### Exercise: comparing effective electron mass, effective hole mass, band gap and volume per atom across crystals that contain lead

The values in the table are not measured but calculated: effective electron mass, effective hole mass, band gap and volume per atom for 12 crystals that contain lead, obtained with TPSS in VASP.

```
crystal                   electron mass (mₑ)  hole mass (mₑ)  band gap (eV)  volume per atom (Å³)
MgPb2Se2S (P3m1)                        0.25           0.227          0.401                25.505
Pb2SeS (P3m1)                           0.30           0.291          1.304                34.671
KPbF3 (cubic perovskite)                0.76           0.351          3.132                22.471
HfTiPb2O6 (Fm-3m)                       0.80           0.447          2.463                13.095
CdPbSe2 (R-3m)                          0.20           0.463          0.576                26.275
ScTaPb2O6 (Fm-3m)                       0.27           0.474          2.595                13.617
Sr2TiPbO6 (P4/mmm)                      0.20           0.550          0.528                13.912
ScTaPb2O6 (Amm2)                        0.78           0.578          2.771                13.895
TiSnPb2O6 (I4mm)                        0.32           0.618          2.488                13.080
Si4GePbN8 (R3m)                         0.32           0.957          0.943                 9.808
ZrIn2PbO6 (R32)                         0.85           1.981          1.896                13.702
Sc2ZrPbO6 (R32)                         0.74           3.002          2.394                12.907
```

If we order the crystals by effective hole mass, the volume per atom mostly falls along the list. Check Sr2TiPbO6 and HfTiPb2O6 for yourself. Sr2TiPbO6 has the larger effective hole mass (0.550 mₑ, against 0.447 mₑ for HfTiPb2O6), yet its volume per atom (13.912 Å³) is larger than that of HfTiPb2O6 (13.095 Å³). We see the same departure from the trend for CdPbSe2 and KPbF3. Although CdPbSe2 has a larger effective hole mass than KPbF3 (0.463 mₑ versus 0.351 mₑ), its volume per atom (26.275 Å³) is larger than that of KPbF3 (22.471 Å³). The largest volume per atom in the table is that of Pb2SeS, at 34.671 Å³. At the other end stands Si4GePbN8, with 9.808 Å³.